## Calculated minimum direct gaps for crystals of space group C2

Using GPAW 26.7.0 at the LDA level, we computed the minimum direct gaps of 14 crystals of space group C2. The table collects these results. The structures used here were not relaxed with the same method: they had been relaxed with PBEsol beforehand. The column with the mean atomic mass comes straight from the formula, not from the calculations.

```
crystal      mean atomic mass (u)  minimum direct gap (eV)
ZrSi2O6                     27.04                      5.3
HfSi2O6                     36.74                      5.2
Si2GeO6                     24.98                      4.8
Ti2GeO6                     29.37                      3.8
Si2SnO6                     30.10                      3.4
V2ZnO6                      29.25                      2.6
AgAsO2                      53.70                      2.5
Li2Ga2TeS3                  47.14                      2.4
K2Hg3Ge2S8                  72.11                      1.9
Li2Ga2TeSe3                 64.73                      1.9
Li2Ga2TeO3                  41.12                      1.8
Al2GaIn2P5                  50.82                      1.7
ZnHgSnSe2S2                 86.68                      0.7
HfW2O6                      71.35                      0.5
```

No crystal in the table exceeds ZrSi2O6 in minimum direct gap (5.3 eV), and none falls below HfW2O6 (0.5 eV). Crystals with a larger minimum direct gap mostly have a lower mean atomic mass, although this is a tendency rather than a strict rule.

Compare HfSi2O6 with V2ZnO6. Although HfSi2O6 has the larger minimum direct gap of the two (5.2 eV against 2.6 eV), its mean atomic mass of 36.74 u is higher than the 29.25 u of V2ZnO6. Among the crystals that contain silicon, 4 in number, the minimum direct gap averages 4.7 eV. The other crystals average 2.0 eV.